**Table of formation energy, transverse speed of sound, density and volume per atom for crystals of two elements**

This table contains 9 crystals of two elements. For each, the formation energy, transverse speed of sound, density and volume per atom were calculated with SevenNet-0 in SevenNet.

```
crystal    structure  formation energy (eV/atom)  transverse speed of sound (km/s)  density (g/cm³)  volume per atom (Å³)
Ag3W      Cu3Au type                      0.7198                              1.67            11.96                17.607
Co3Pd          P-6m2                      0.0619                              2.48             9.54                12.318
NbC      zinc blende                     -0.0022                              2.54             6.06                14.371
FeCo3           C2/m                     -0.0290                              2.48             8.73                11.065
Ni2Mo       P6_3/mmc                     -0.1363                              2.65             9.74                12.130
CoGe2       fluorite                     -0.1719                              1.37             7.42                15.224
NiTe       NiAs type                     -0.1991                              1.18             8.37                18.484
WN         NiAs type                     -0.2626                              2.88            15.94                10.306
HfGe       rock salt                     -0.5937                              1.78            10.42                20.016
```

In the table, the transverse speed of sound of WN (2.88 km/s) is the highest, and that of NiTe (1.18 km/s) the lowest. The volume per atom and the transverse speed of sound tend to move in opposite directions: where the volume per atom is larger, the transverse speed of sound is mostly lower. The tendency does not hold for HfGe compared with CoGe2. Although the volume per atom of HfGe is larger, at 20.016 Å³ against 15.224 Å³, its transverse speed of sound of 1.78 km/s is higher than the 1.37 km/s of CoGe2.